## Calculated ionisation energy and electron affinity of films that contain aluminium

With GPAW 26.7.0, the ionisation energy and electron affinity were computed at the HSE06@PBE level for 9 films that contain aluminium, which are collected in the following table. These calculations were performed on structures that had already been relaxed at the PBE level.

```
crystal           crystal structure    film  ionisation energy (eV)  electron affinity (eV)
AlSb(110)               zinc blende  15.4 Å                    5.13                    3.95
AlGaInAs3(11-20)               P3m1   6.2 Å                    5.50                    4.48
Al2Ga3As3P2(100)               Imm2   6.0 Å                    5.72                    4.72
AlAs(110)               zinc blende  16.2 Å                    5.73                    4.05
GaAlP2(100)                   P-4m2   9.7 Å                    5.98                    4.24
AlGaIn2N4(010)                   Cm   5.0 Å                    6.09                    4.41
Al2GaInN4(11-20)               P3m1   8.1 Å                    6.20                    3.92
NaAlO2(010)                  Pna2_1   7.1 Å                    7.04                    2.45
Al2O3(11-20)                    R-3   9.7 Å                    8.71                    3.28
```

- Of all entries, Al2Ga3As3P2(100) has the largest electron affinity, at 4.72 eV, and NaAlO2(010) the smallest, at 2.45 eV.
- A tendency is seen for the ionisation energy to be lower where the electron affinity is larger.
- An exception to this tendency is AlGaIn2N4(010): its electron affinity is larger than that of AlSb(110) (4.41 eV against 3.95 eV), yet its ionisation energy is higher (6.09 eV against 5.13 eV).
- A mean electron affinity of 4.35 eV is obtained for the 5 crystals that contain gallium, compared with 3.43 eV for the others.